**Comparing density and volume per atom across crystals of space group P4/mmm**

For 15 crystals of space group P4/mmm, we compute the density and volume per atom with PBE, using VASP, and collect the results in the table below. The formula of each crystal fixes its mean atomic mass, so this column is not a result of the calculations. The calculations leave open whether each crystal can be made. Some of them are known only on paper.

```json
[
  {"crystal": "KSi2", "mean atomic mass (u)": 31.76, "density (g/cm³)": 2.1, "volume per atom (Å³)": 25.0},
  {"crystal": "AlP5", "mean atomic mass (u)": 30.31, "density (g/cm³)": 2.6, "volume per atom (Å³)": 19.2},
  {"crystal": "ZrO5", "mean atomic mass (u)": 28.54, "density (g/cm³)": 3.5, "volume per atom (Å³)": 13.6},
  {"crystal": "ScGaSI2", "mean atomic mass (u)": 80.11, "density (g/cm³)": 4.5, "volume per atom (Å³)": 29.4},
  {"crystal": "Zr3C2", "mean atomic mass (u)": 59.54, "density (g/cm³)": 4.8, "volume per atom (Å³)": 20.7},
  {"crystal": "EuS3", "mean atomic mass (u)": 62.04, "density (g/cm³)": 5.3, "volume per atom (Å³)": 19.5},
  {"crystal": "SbP", "mean atomic mass (u)": 76.37, "density (g/cm³)": 5.4, "volume per atom (Å³)": 23.4},
  {"crystal": "YTaTe2I", "mean atomic mass (u)": 130.39, "density (g/cm³)": 5.5, "volume per atom (Å³)": 39.4},
  {"crystal": "Sb2S", "mean atomic mass (u)": 91.86, "density (g/cm³)": 5.6, "volume per atom (Å³)": 27.1},
  {"crystal": "Mo2C3", "mean atomic mass (u)": 45.59, "density (g/cm³)": 6.2, "volume per atom (Å³)": 12.1},
  {"crystal": "Zr2PdS3", "mean atomic mass (u)": 64.17, "density (g/cm³)": 6.3, "volume per atom (Å³)": 16.9},
  {"crystal": "YNbTl", "mean atomic mass (u)": 128.73, "density (g/cm³)": 6.5, "volume per atom (Å³)": 33.0},
  {"crystal": "La2LuN3", "mean atomic mass (u)": 82.47, "density (g/cm³)": 6.6, "volume per atom (Å³)": 20.8},
  {"crystal": "LiRu", "mean atomic mass (u)": 54.00, "density (g/cm³)": 6.7, "volume per atom (Å³)": 13.5},
  {"crystal": "GaInCd2O4", "mean atomic mass (u)": 59.17, "density (g/cm³)": 7.0, "volume per atom (Å³)": 14.0}
]
```

At 39.4 Å³, the volume per atom of YTaTe2I is the largest volume per atom in the table. The smallest volume per atom belongs to Mo2C3, with 12.1 Å³. Most crystals follow one pattern here: the higher the mean atomic mass, the larger the volume per atom. Compared with KSi2, Zr2PdS3 goes against the trend. It has a higher mean atomic mass, 64.17 u instead of 31.76 u, and still its volume per atom of 16.9 Å³ is smaller than the 25.0 Å³ of KSi2.